This table covers 7 crystals that contain carbon. For each crystal it gives formation energy and elastic constant C12, as calculated with PBEsol in VASP 6.6.1.

| crystal | formation energy (eV/atom) | C12 (GPa) |
|---|---|---|
| SiPbC2 (P3m1) | 0.854 | 82 |
| Li2P2C (I4/mmm) | 0.044 | 12 |
| Si4SnC5 (P3m1) | 0.041 | 99 |
| WC (WC type) | −0.236 | 245 |
| VMoC (P3m1) | −0.374 | 121 |
| Nb2AsC (P6_3/mmc) | −0.750 | 116 |
| Hf2TaC3 (I4/mmm) | −0.937 | 177 |

The table shows a tendency. As the elastic constant C12 grows, the formation energy mostly falls. Compare WC with Nb2AsC. The elastic constant C12 of WC is higher: 245 GPa against 116 GPa. The formation energy of WC is higher: −0.236 eV/atom against −0.750 eV/atom. Of the crystals in the table, SiPbC2 has the highest formation energy, at 0.854 eV/atom. The lowest formation energy belongs to Hf2TaC3, at −0.937 eV/atom.